Transverse speed of sound, Poisson's ratio and maximum atomic spin moment of crystals that contain nitrogen: calculated values

Calculations were carried out with the unnamed plane-wave code at the PBEsol level for 6 crystals that contain nitrogen. The transverse speed of sound, Poisson's ratio and maximum atomic spin moment obtained are listed below.

\begin{tabular}{lrrrr}
\hline
crystal & structure & transverse speed of sound (km/s) & Poisson's ratio & max. spin moment of an atom (μB) \\
\hline
Co4N & Pm-3m & 3.67 & 0.3056 & 1.9 \\
Gd2BiN & P4/nmm & 1.86 & 0.3008 & 6.9 \\
CrN & I4/mmm & 4.68 & 0.2755 & 1.8 \\
TiVCN & P3m1 & 5.21 & 0.2739 & 0.2 \\
HfNbV2N4 & P4/mmm & 4.21 & 0.2591 & 0.4 \\
ZrCrN2 & P-3m1 & 4.67 & 0.2408 & 1.9 \\
\hline
\end{tabular}

The transverse speed of sound ranges from 1.86 km/s for Gd2BiN to 5.21 km/s for TiVCN. A larger maximum atomic spin moment is, in most cases, accompanied by a lower transverse speed of sound. Not every pair fits. For CrN the maximum atomic spin moment is 1.8 μB and the transverse speed of sound is 4.68 km/s. For HfNbV2N4 they are 0.4 μB and 4.21 km/s. The transverse speed of sound of CrN is higher, although its maximum atomic spin moment is larger.